We report calculated change in volume per atom and distance to the site's neighbours for 10 point defects in crystals that contain tellurium. Calculations used PET-OMat-S in UPET.

| crystal | crystal structure | defect | change in volume (%) | mean distance to neighbours (Å) |
|---|---|---|---|---|
| Cd2HgTe2Se | P3m1 | Ag-doped, cell of 24 atoms | -1.06 | 2.7397 |
| MgTe | wurtzite | 25% Li | -0.91 | 2.8377 |
| GeSb2Te4 | R3m | S-doped, cell of 28 atoms | -0.81 | 2.6958 |
| SnTe | rock salt | 12.5% S | -0.75 | 3.1156 |
| TaTeF2 | P4/mmm | Br-doped, cell of 32 atoms | -0.26 | 2.7472 |
| PbTe | rock salt | P-doped, cell of 32 atoms | -0.20 | 3.1214 |
| ZrGeTe | P4/nmm | 12.5% Hf | -0.18 | 2.9578 |
| Cu3TeS3Cl | Cm | Se-doped, +0.5% biaxial strain in the (11-20) plane, cell of 32 atoms | 0.29 | 2.3724 |
| ZnTe | zinc blende | W-doped, cell of 32 atoms | 0.87 | 2.6992 |
| HgZnTe2 | P3m1 | 25% Ga | 2.16 | 2.8020 |

The data give no consistent trend linking change in volume per atom to distance to the site's neighbours. The change in volume per atom ranges from -1.06 % for Ag-doped Cd2HgTe2Se to 2.16 % for HgZnTe2 with 25% Ga. S-doped GeSb2Te4 and W-doped ZnTe have nearly equal distance to the site's neighbours (2.6958 Å and 2.6992 Å) but clearly different change in volume per atom (-0.81 % and 0.87 %).